### Elastic constant C44 and elastic constant C11 of crystals of two elements

Calculations with PET-OMat-S in UPET provide the elastic constant C44 and elastic constant C11 of the 10 crystals of two elements shown in the table below.

```
crystal,C44 (GPa),C11 (GPa)
AgSn3 (I4/mmm),5.23,62.08
NbCu (R-3m),41.81,156.01
GdZn (CsCl type),39.16,78.69
MnNi4 (I4/mmm),132.73,252.13
Ga2In3 (I4/mmm),8.52,47.23
Au5Sb (R32),22.08,132.26
MgCu2 (P6/mmm),26.84,153.75
AgPt (NiAs type),29.46,273.45
Li3As (P6_3/mmc),21.41,88.88
ErSc (WC type),26.99,77.83
```

The elastic constant C11 ranges from 47.23 GPa for Ga2In3 to 273.45 GPa for AgPt. A higher elastic constant C44 is, for the most part, accompanied by a higher elastic constant C11. GdZn departs from this tendency. Its elastic constant C44 is higher than that of MgCu2 (39.16 GPa against 26.84 GPa), yet its elastic constant C11 is lower (78.69 GPa against 153.75 GPa).